We begin with a table of 9 crystals of three elements, giving the elastic constant C44, longitudinal speed of sound, transverse speed of sound and effective electron mass of each as calculated with PBEsol in the program Quantum ESPRESSO 7.5.

| crystal | structure | C44 (GPa) | longitudinal speed of sound (km/s) | transverse speed of sound (km/s) | electron mass (mₑ) |
|---|---|---|---|---|---|
| NaPF6 | Fm-3m | 4 | 3.888 | 2.01 | 0.668 |
| NaSrSb | half-Heusler | 14 | 3.562 | 2.01 | 0.175 |
| KLaS2 | R-3m | 22 | 4.510 | 2.59 | 0.647 |
| Ca3Te2Se | P-6m2 | 25 | 4.226 | 2.42 | 0.459 |
| Mg3SeS2 | I-4m2 | 25 | 5.517 | 2.59 | 0.231 |
| KInS2 | R-3m | 26 | 4.640 | 2.59 | 0.209 |
| AlInS3 | P6_3/mmc | 43 | 5.770 | 2.91 | 0.144 |
| CaSb2O6 | P-31m | 44 | 5.777 | 3.18 | 0.393 |
| ZrPdGe | half-Heusler | 75 | 5.313 | 2.73 | 0.679 |

As a general tendency, where the elastic constant C44 is higher, the transverse speed of sound is higher too. Compare Ca3Te2Se with KLaS2: Ca3Te2Se has the higher elastic constant C44, 25 GPa as against 22 GPa, and yet its transverse speed of sound (2.42 km/s) is lower than that of KLaS2 (2.59 km/s).